### Crystals that contain oxygen and their calculated bulk modulus, maximum zone-centre phonon frequency without LO shift, formation energy and Poisson's ratio

This table gives the bulk modulus, maximum zone-centre phonon frequency without LO shift, formation energy and Poisson's ratio of 13 crystals that contain oxygen as calculated with MACE-MPA-0 in MACE.

\begin{tabular}{lrrrr}
\hline
crystal & bulk modulus (GPa) & max. phonon at Γ, no LO shift (cm⁻¹) & formation energy (eV/atom) & Poisson's ratio \\
\hline
K2TaAsO6 (Fm-3m) & 160.92 & 786 & -2.1022 & 0.1961 \\
GeO2 (P4\_2/mnm) & 203.86 & 775 & -1.7836 & 0.2377 \\
Sc6Al2O (Fm-3m) & 71.46 & 399 & -0.9268 & 0.2404 \\
Mg4CdO5 (R-3m) & 145.30 & 574 & -2.4662 & 0.2486 \\
Lu2ScAlO6 (P4/mmm) & 182.58 & 857 & -3.1370 & 0.2568 \\
Ba3ZrPb2O9 (P4/mmm) & 112.93 & 638 & -2.3457 & 0.2696 \\
Ba3Zr2PbO9 (P-3m1) & 132.40 & 725 & -2.8690 & 0.2702 \\
SrZr2PbO6 (Fm-3m) & 158.93 & 805 & -2.9479 & 0.2805 \\
CaLaTi2O6 (Fm-3m) & 197.89 & 745 & -3.3119 & 0.2946 \\
Ba4BiPO (I4mm) & 33.67 & 269 & -1.4588 & 0.2950 \\
ZrGeO4 (Pmc2\_1) & 111.84 & 674 & -2.5108 & 0.3049 \\
AgAu3Bi4O8 (Imm2) & 49.51 & 536 & -0.8742 & 0.3521 \\
TiNbO4 (Pca2\_1) & 164.95 & 564 & -2.8983 & 0.3560 \\
\hline
\end{tabular}

- As a rule, where the bulk modulus is higher, the maximum zone-centre phonon frequency without LO shift is higher too.
- Compare TiNbO4 with Ba3Zr2PbO9: although TiNbO4 has the higher bulk modulus, 164.95 GPa as opposed to 132.40 GPa, its maximum zone-centre phonon frequency without LO shift (564 cm⁻¹) is lower than that of Ba3Zr2PbO9 (725 cm⁻¹).
- Splitting the table into the 3 crystals that contain barium and the rest gives mean bulk modulus values of 93.00 GPa and 144.72 GPa.
- In the bulk modulus column, the top value is found for GeO2 and the bottom value for Ba4BiPO, 203.86 GPa and 33.67 GPa respectively.